The table lists the Young's modulus and basal-plane product of resistivity and mean free path of 13 crystals of space group P4/mmm that contain carbon, calculated with PBE in VASP.

\begin{tabular}{lrr}
\hline
crystal & Young's modulus (GPa) & basal-plane product of resistivity and mean free path (×10⁻¹⁶ Ω m²) \\
\hline
ZrHfC2 & 413.18 & 31.890 \\
ZrVC2 & 414.36 & 12.812 \\
TiCrCN & 419.02 & 16.035 \\
HfTiC2 & 426.11 & 26.093 \\
ZrHfCN & 438.04 & 11.913 \\
Nb2CN & 445.83 & 5.926 \\
Hf2CN & 461.09 & 11.615 \\
TiTaCN & 478.35 & 7.248 \\
Ti2CN & 479.84 & 9.442 \\
ZrTaC2 & 482.55 & 10.334 \\
TiNbC2 & 499.71 & 9.777 \\
HfTaC2 & 506.03 & 10.316 \\
TiTaC2 & 521.88 & 9.403 \\
\hline
\end{tabular}

The highest Young's modulus belongs to TiTaC2, at 521.88 GPa. The lowest Young's modulus belongs to ZrHfC2, at 413.18 GPa. Crystals with a larger basal-plane product of resistivity and mean free path tend to have a lower Young's modulus, though not without exception. The trend does not hold for HfTaC2 and Nb2CN. Although HfTaC2 has the larger basal-plane product of resistivity and mean free path, 10.316 ×10⁻¹⁶ Ω m² compared with 5.926 ×10⁻¹⁶ Ω m², its Young's modulus of 506.03 GPa is higher than that of Nb2CN, 445.83 GPa.